This table covers 15 films with (110) faces. Their work function and density of states near the Fermi level come from rev-vdW-DF2 calculations run in VASP 6.6.1. All calculations use structures previously relaxed with PBEsol.

```
crystal         crystal structure                     film  work function (eV)  DOS within 0.2 eV of the Fermi level (states/eV per atom)
RaHf2(110)                      –  11 Å, Hf at the surface                 3.7                                                        2.1
Ac(110)                         –  10 Å, Ac at the surface                 3.0                                                        1.8
Rh(110)                         –   8 Å, Rh at the surface                 4.8                                                        1.6
NiPt(110)                  P4/mmm                   17.1 Å                 5.6                                                        1.6
RaBa2(110)                      –  11 Å, Ba at the surface                 2.6                                                        1.2
Ra(110)                         –  11 Å, Ra at the surface                 2.5                                                        1.0
Fe3Sn(110)                  Fm-3m                    8.4 Å                 4.7                                                        0.9
TiSi(110)               rock salt                   10.7 Å                 4.7                                                        0.8
Al4Ni3(110)                  C2/m                    3.6 Å                 4.5                                                        0.6
TiN(110)                rock salt                    7.4 Å                 3.4                                                        0.5
SiSn3(110)                  I-42d                    8.4 Å                 4.4                                                        0.4
Fe5Os2Si7(110)                  –  14 Å, Os at the surface                 5.0                                                        0.4
YSb(110)                rock salt                   10.8 Å                 4.2                                                        0.3
Fe5Ru2Si7(110)                  –  14 Å, Ru at the surface                 5.1                                                        0.3
HfTiC2(110)                P4/mmm                    6.7 Å                 4.3                                                        0.2
```

No clear link between the density of states near the Fermi level and the work function appears in these data. Split by whether they contain radium, the crystals differ in mean density of states near the Fermi level: 1.4 states/eV per atom for those 3, 0.8 states/eV per atom for the others.